For 15 crystals that contain molybdenum, the longitudinal speed of sound and product of resistivity and mean free path were calculated with PBEsol. The calculations were done in the unnamed code. The table shows the results.

| crystal | structure | longitudinal speed of sound (km/s) | resistivity × mean free path (×10⁻¹⁶ Ω m²) |
|---|---|---|---|
| MoB2 | P6/mmm | 8.6 | 5.11 |
| TiMoGe | P3m1 | 5.0 | 16.71 |
| Ti2NbMoN2 | Imm2 | 6.5 | 12.85 |
| CuIrMo2 | Pmm2 | 5.8 | 8.99 |
| TaW2Mo | F-43m | 5.2 | 8.33 |
| CuRuMo2 | Cmmm | 6.3 | 7.61 |
| TiTaMo4 | Cmmm | 5.9 | 7.87 |
| HfWMoC3 | P3m1 | 6.6 | 8.87 |
| RuWMo2 | Heusler | 5.7 | 4.89 |
| WMoC | I4_1md | 6.6 | 11.37 |
| TiTaMo2 | P2/m | 5.2 | 5.49 |
| Ta2MoN3 | P-6m2 | 6.9 | 12.15 |
| Ta2MoCN2 | Amm2 | 6.8 | 21.83 |
| TaWMo2 | F-43m | 5.5 | 8.44 |
| TaVMoP3 | P-6 | 6.9 | 15.10 |

There is no obvious pattern linking the product of resistivity and mean free path to the longitudinal speed of sound in these data.